Calculated formation energy, volume per atom and band gap, crystals that contain zinc

The formation energy, volume per atom and band gap given here for 12 crystals that contain zinc came from r2SCAN calculations run in GPAW. Mean atomic masses were taken from the formulas, not from the calculations.

```
crystal     structure  formation energy (eV/atom)  volume per atom (Å³)  band gap (eV)  mean atomic mass (u)
MgZnSeS        P4/mmm                     -1.0784                18.314            0.0                  50.2
ZnAl2GeO6       P-6m2                     -2.1432                10.425            0.0                  28.8
Cu2ZnSnS4        Ama2                     -0.5040                20.045            0.0                  54.9
Zn3PbTe4        Pm-3m                     -0.1989                26.402            0.0                 114.2
HfZn3AlGa2       C2/m                     -0.1836                17.791            0.0                  77.3
TaZn2SbAs4       Pmm2                     -0.0604                25.175            0.0                  91.6
ZnCu2PbS4      Pmn2_1                     -0.4908                20.674            0.0                  66.0
ZnSnS2         P4/mmm                     -0.4244                20.286            0.0                  62.1
Mn3ZnTe4        P-43m                     -0.5405                31.188            0.4                  92.6
ZnIn2S4        spinel                     -0.8531                21.427            1.9                  60.5
Na6ZnSe4       P6_3mc                     -1.2076                24.288            2.3                  47.2
CaZnF4         I4_1/a                     -3.3890                12.664            6.0                  30.2
```

In most pairs of crystals, the one with the higher mean atomic mass also had the larger volume per atom. An example that did not follow was HfZn3AlGa2 against Na6ZnSe4. The mean atomic mass was 77.3 u for HfZn3AlGa2 and 47.2 u for Na6ZnSe4, yet the volume per atom of HfZn3AlGa2 (17.791 Å³) was smaller than that of Na6ZnSe4 (24.288 Å³). At the two ends of the range of volume per atom stood Mn3ZnTe4 with 31.188 Å³ and ZnAl2GeO6 with 10.425 Å³.